## Table of effective electron mass, minimum direct gap and mean nearest-neighbour distance: crystals that contain yttrium

Listed here are the effective electron mass, minimum direct gap and mean nearest-neighbour distance of 18 crystals that contain yttrium, as obtained from PBE calculations run in VASP 6.6.1. The mean atomic mass column needs no calculation, since it follows from the formula alone. A word of caution: some of the crystals listed here exist only on paper, and calculations of this kind do not show whether all of them can be made.

```
crystal	electron mass (mₑ)	minimum direct gap (eV)	mean atomic mass (u)	mean nearest-neighbour distance (Å)
YAl2Ga3N6 (P3m1)	0.2	2.0	36.3	1.96
LaYAl2O6 (R32)	1.3	4.6	37.8	2.00
YNbO4 (Pmc2_1)	3.0	3.0	41.0	2.04
YGaN2 (I4_1/amd)	0.4	1.7	46.7	2.06
YSc2AlIn2N6 (Cm)	0.3	1.8	43.3	2.06
LaYMgO4 (I4mm)	0.6	2.9	45.2	2.08
LaYSc2O6 (Pm)	1.1	3.5	41.4	2.13
LuYIn2O6 (I-42m)	0.3	1.8	59.0	2.15
YAl3N4 (Pm-3m)	0.3	1.4	28.2	2.19
Y2Sc3GaN6 (Cm)	0.3	0.8	38.9	2.23
YSc2InN4 (I4/mmm)	0.3	0.7	43.7	2.33
YInN2 (I4_1/amd)	0.2	1.2	57.9	2.33
Y2Hf2InN5 (R-3m)	0.2	1.1	72.0	2.35
Y2ScInN4 (Pmmm)	0.2	0.6	49.2	2.36
Y2SeO2 (P-3m1)	0.6	2.5	57.8	2.43
YAgSe2 (P3m1)	0.2	1.0	88.7	2.71
Na3CaYSe4 (P-43m)	0.4	2.7	57.1	2.83
YTlS2 (R-3m)	1.1	2.5	89.4	2.89
```

- There is a tendency for the effective electron mass to be larger when the minimum direct gap is larger.
- One exception is YAl2Ga3N6. Its minimum direct gap is larger than that of Y2Sc3GaN6 (2.0 eV against 0.8 eV), and still its effective electron mass, at 0.2 mₑ, is smaller than that of Y2Sc3GaN6, at 0.3 mₑ.
- No crystal in the table exceeds the minimum direct gap of LaYAl2O6, which is 4.6 eV, and none falls below that of Y2ScInN4, which is 0.6 eV.